Calculated densities for crystals that contain sodium

The values in this table were calculated, not taken from elsewhere: densities for 6 crystals that contain sodium, from PBE runs in the unnamed code. The mean atomic mass was derived from the formula rather than from the runs.

```
crystal  structure  mean atomic mass (u)  density (g/cm³)
Na3Sb2        C2/c                 62.50             3.15
NaTlTe2      P-4m2                120.64             4.85
NaH2          Cmcm                  8.34             0.75
Na3H2         R-3m                 14.20             1.29
BaNa3       P6/mmm                 51.58             1.85
NaTi2       P6/mmm                 39.57             3.28
```

There was a general tendency for a higher mean atomic mass to go with a higher density. Na3Sb2 and NaTi2 did not fit this. The mean atomic mass of Na3Sb2 was higher (62.50 u against 39.57 u), but its density was lower, 3.15 g/cm³ against 3.28 g/cm³. The lower density of Na3Sb2 despite its heavier atoms came down to volume. Each atom occupied 32.9 Å³ in Na3Sb2 but only 20.0 Å³ in NaTi2, and density is mean atomic mass divided by volume per atom. NaTlTe2 had the highest density in the table (4.85 g/cm³), and NaH2 had the lowest density (0.75 g/cm³).